## Crystals of four elements: calculated formation energy, density and volume per atom

For 12 crystals of four elements, the formation energy, density and volume per atom were calculated with PBEsol in GPAW. The values are collected in the following table.

| crystal | formation energy (eV/atom) | density (g/cm³) | volume per atom (Å³) |
|---|---|---|---|
| Si3Ge2SnC2 (Amm2) | 0.38 | 4.7 | 16.3 |
| ZrSi5Ge3C3 (Pm) | 0.20 | 4.4 | 15.3 |
| Au2GePbSe4 (I-4) | -0.08 | 7.4 | 27.6 |
| AlGa3In2Sb6 (Pmm2) | -0.10 | 5.4 | 30.5 |
| Be2HgTe2S (P3m1) | -0.30 | 6.1 | 23.0 |
| Li2GePbTe4 (I-4) | -0.35 | 4.9 | 34.0 |
| In2Pd3PCl (R3m) | -0.46 | 7.9 | 18.6 |
| ZrSi3Ge2N8 (R-3m) | -0.71 | 5.2 | 9.8 |
| Al6Ni2CuPt3 (Cmmm) | -0.73 | 9.6 | 13.4 |
| Mg2PbPBr3 (P4/mmm) | -0.90 | 4.8 | 26.2 |
| Mg3HgSe2S2 (P3m1) | -1.01 | 4.1 | 25.1 |
| HfCdB2O6 (R-3) | -2.54 | 6.3 | 10.8 |

The volume per atom ranges from 9.8 Å³ for ZrSi3Ge2N8 to 34.0 Å³ for Li2GePbTe4. No clear trend connects the formation energy with the volume per atom among these crystals. A mean volume per atom of 29.3 Å³ is found for the 3 crystals that contain lead, compared with 18.1 Å³ for the rest.